# Maximum atomic spin moment and band gap of crystals of space group R3

HSE06 calculations in VASP 6.6.1 gave the maximum atomic spin moment and band gap listed here for 18 crystals of space group R3. The geometries come from an earlier relaxation with PBEsol. The column of mean atomic mass is taken from the formula alone.

| crystal | max. spin moment of an atom (μB) | mean atomic mass (u) | band gap (eV) |
|---|---|---|---|
| NbCr2AlTe6 | 3.21 | 98.9 | 0.000 |
| Cr2AlCuTe6 | 3.26 | 96.0 | 0.000 |
| MnRu3Ge4 | 3.87 | 81.1 | 0.000 |
| Cr2InCuSe6 | 3.12 | 75.6 | 0.000 |
| Cr2GaCuSe6 | 3.09 | 71.1 | 0.000 |
| LaFeBi2O6 | 4.19 | 70.9 | 3.079 |
| NbCr2AlSe6 | 3.03 | 69.8 | 0.000 |
| ScCr2CuSe6 | 3.09 | 68.6 | 0.000 |
| ScFeBi2O6 | 4.20 | 61.5 | 3.348 |
| AlFeBi2O6 | 4.19 | 59.7 | 3.171 |
| HfCdCuSnO6 | 0.67 | 56.9 | 0.000 |
| ScFeBiSbO6 | 4.18 | 52.8 | 2.971 |
| Gd2AlGaO6 | 6.85 | 50.7 | 5.681 |
| Sc2TiBiO6 | 0.52 | 44.3 | 0.963 |
| HfTiMn2O6 | 4.55 | 43.2 | 3.391 |
| SrTiFe2O6 | 4.11 | 34.3 | 3.206 |
| GaFe3O6 | 4.16 | 33.3 | 3.286 |
| MgTi2NiO6 | 1.70 | 27.5 | 4.388 |

The 11 crystals that contain oxygen have a mean band gap of 3.044 eV, the others one of 0.000 eV. Crystals with a larger band gap mostly have a lower mean atomic mass. LaFeBi2O6 goes against this: its band gap is larger than that of HfCdCuSnO6 (3.079 eV against 0.000 eV), yet its mean atomic mass is higher (70.9 u against 56.9 u).